### The volume per atom and bulk modulus of crystals of space group R3m that contain selenium

For each of 11 crystals of space group R3m that contain selenium, the table gives the volume per atom and bulk modulus as calculated with rVV10 in the unnamed plane-wave code.

```
crystal   volume per atom (Å³)  bulk modulus (GPa)
WSe2                     21.38                  51
GeSb2Se4                 27.25                  39
Sb2TeSe2                 30.10                  38
InSbSe3                  27.36                  38
Bi2Se3                   30.35                  37
In2SeS                   28.89                  30
Ga2TeSe                  28.52                  29
GePbSe2                  28.84                  29
Al2TeSe                  28.77                  28
In2TeSe                  33.73                  26
ZnPbTeSe                 33.13                  25
```

On the whole, a larger volume per atom goes with a lower bulk modulus. The tendency does not hold for Sb2TeSe2 and Ga2TeSe. Here the crystal with the larger volume per atom, Sb2TeSe2 (30.10 Å³ against 28.52 Å³), has the higher bulk modulus (38 GPa against 29 GPa). In the series Al2TeSe 28 GPa, Ga2TeSe 29 GPa, In2TeSe 26 GPa, the bulk modulus does not change in one direction down the group. Taking the 5 crystals that contain tellurium separately gives a mean bulk modulus of 29 GPa, while the remaining crystals average 37 GPa.